## Crystals that contain sulfur, with band gap and Grüneisen parameter

Below are 17 crystals that contain sulfur, each with its band gap and Grüneisen parameter as calculated with PBE in Quantum ESPRESSO.

| crystal | band gap (eV) | Grüneisen parameter at 300 K |
|---|---|---|
| BeS (wurtzite) | 3.71 | 0.856 |
| ZnS (zinc blende) | 2.01 | 0.864 |
| BeS (zinc blende) | 3.15 | 0.865 |
| Li2S (antifluorite) | 3.39 | 1.274 |
| Na2S (antifluorite) | 2.45 | 1.376 |
| Rb2S (antifluorite) | 1.99 | 1.443 |
| SrS (rock salt) | 2.52 | 1.500 |
| CaS (rock salt) | 2.38 | 1.508 |
| Sr2SeS (P4/mmm) | 2.36 | 1.542 |
| BaS (rock salt) | 2.22 | 1.554 |
| LaS (rock salt) | 0.00 | 1.675 |
| MgS (rock salt) | 2.76 | 1.724 |
| CaPbS2 (P4/mmm) | 0.77 | 1.848 |
| YS (rock salt) | 0.00 | 1.887 |
| ScS (rock salt) | 0.00 | 1.947 |
| CaMgS2 (P4/mmm) | 2.14 | 2.290 |
| Sc4SN3 (Pm-3m) | 0.00 | 2.717 |

Crystals with a larger Grüneisen parameter mostly have a smaller band gap. Compare MgS and ZnS. The Grüneisen parameter of MgS is larger, 1.724 against 0.864, but its band gap is larger: 2.76 eV against 2.01 eV.